## Computed maximum atomic spin moment and gap between filled and empty levels, point defects in crystals that contain germanium

Below are the maximum atomic spin moment and gap between filled and empty levels for 8 point defects in crystals that contain germanium. All values are my own calculations, done with HSEsol in the unnamed code. Before these calculations I had relaxed all crystal structures with PBEsol.

```
crystal,crystal structure,defect,max. spin moment of an atom (μB),gap between filled and empty levels (eV)
Li4Cd2SiGeO8,Pm,"Cd vacancy (site 1 of 2), cell of 31 atoms",0.46,0.525
Mg4Si2GeSnN8,P1,"Mg vacancy (site 2 of 4), cell of 31 atoms",0.46,0.254
ZrHfTiGeO8,I-4,"Nb-doped, cell of 48 atoms",0.55,1.890
GeSn3O8,Cmmm,"Sn vacancy (site 1 of 2), cell of 47 atoms",0.55,0.000
SiGe5N8,Cc,"Ge vacancy (site 3 of 5), cell of 27 atoms",0.67,1.079
SiGeSn2O8,P2/m,"Sn vacancy, cell of 47 atoms",0.70,0.290
YNbGe2O8,I-4,"Ge vacancy (site 1 of 2), cell of 23 atoms",0.71,2.413
TiPtGe,half-Heusler,"Ti-on-Pt antisite, cell of 48 atoms",1.11,0.000
```

Set side by side, the maximum atomic spin moments and gaps between filled and empty levels of these crystals show no clear pattern. The maximum atomic spin moment is almost equal for the Sn vacancy in SiGeSn2O8 and the Ge vacancy in YNbGe2O8, 0.70 μB against 0.71 μB, yet the gap between filled and empty levels differs clearly, 0.290 eV against 2.413 eV.